### Crystals of two elements: minimum direct gap, mean nearest-neighbour distance and maximum zone-centre phonon frequency without LO shift

The table below lists the minimum direct gap, mean nearest-neighbour distance and maximum zone-centre phonon frequency without LO shift of 6 crystals of two elements. All values were calculated with PBE in Quantum ESPRESSO.

```
crystal           minimum direct gap (eV)  mean nearest-neighbour distance (Å)  max. phonon at Γ, no LO shift (cm⁻¹)
Rh2S3 (R-3c)                         0.64                                 2.36                                410.06
K3Sb (Fm-3m)                         0.74                                 3.68                                114.97
Rh2O3 (R-3c)                         0.82                                 2.05                                589.63
CaC2 (I4/mmm)                        2.38                                 1.70                               1875.30
BeSe (P4_2/mnm)                      3.42                                 2.22                                555.05
RbBr (rock salt)                     4.19                                 3.51                                 76.43
```

In general, the maximum zone-centre phonon frequency without LO shift falls as the mean nearest-neighbour distance rises, though not in every case. The tendency does not hold for K3Sb and RbBr: K3Sb has the larger mean nearest-neighbour distance, 3.68 Å against 3.51 Å, but a higher maximum zone-centre phonon frequency without LO shift, 114.97 cm⁻¹ against 76.43 cm⁻¹.